Density and volume per atom of crystals that contain gallium

Calculations with PBE in VASP supplied the density and volume per atom shown for the 11 crystals that contain gallium in this table. The mean atomic mass in the table is not a calculated result but follows directly from the chemical formula.

```
crystal	structure	density (g/cm³)	volume per atom (Å³)	mean atomic mass (u)
Ga2InB3N6	P3m1	5.5	9.4	31
Sc4AlGaN6	Pmmm	4.6	10.8	30
GaCuO2	Pna2_1	5.5	12.4	41
GaAu	Pnma	12.0	18.4	133
GaSn2N	P6_3/mmc	6.8	19.7	80
LaAlGaAu3	P2/m	11.2	20.4	138
Ga3In2P5	Imm2	4.3	23.0	59
Ga4In2Sb3As3	P3m1	5.3	28.9	92
GaInSbAs	Pmm2	5.3	29.8	95
GaTlTeSe	C2	6.4	31.3	120
AlGa2Bi3	P6_3mc	6.6	33.5	132
```

Sorting the table by mean atomic mass shows the density changing in the same direction in most cases, if not in all. Not every pair follows it, however. For Ga3In2P5 the mean atomic mass is 59 u and for Ga2InB3N6 it is 31 u, so Ga3In2P5 has the higher mean atomic mass, but its density of 4.3 g/cm³ is lower than the 5.5 g/cm³ found for Ga2InB3N6. The lower density of Ga3In2P5 follows from its atoms taking up more room than those of Ga2InB3N6, 23.0 Å³ against 9.4 Å³ per atom, which outweighs their greater mass. Ga4In2Sb3As3 is also an exception when set beside GaCuO2, because its mean atomic mass of 92 u is higher than the 41 u of GaCuO2 while its density of 5.3 g/cm³ is lower than the 5.5 g/cm³ of GaCuO2. The atoms of Ga4In2Sb3As3 are heavier than those of GaCuO2, yet Ga4In2Sb3As3 is less dense. The explanation is the volume per atom, which is 28.9 Å³ for Ga4In2Sb3As3 and only 12.4 Å³ for GaCuO2.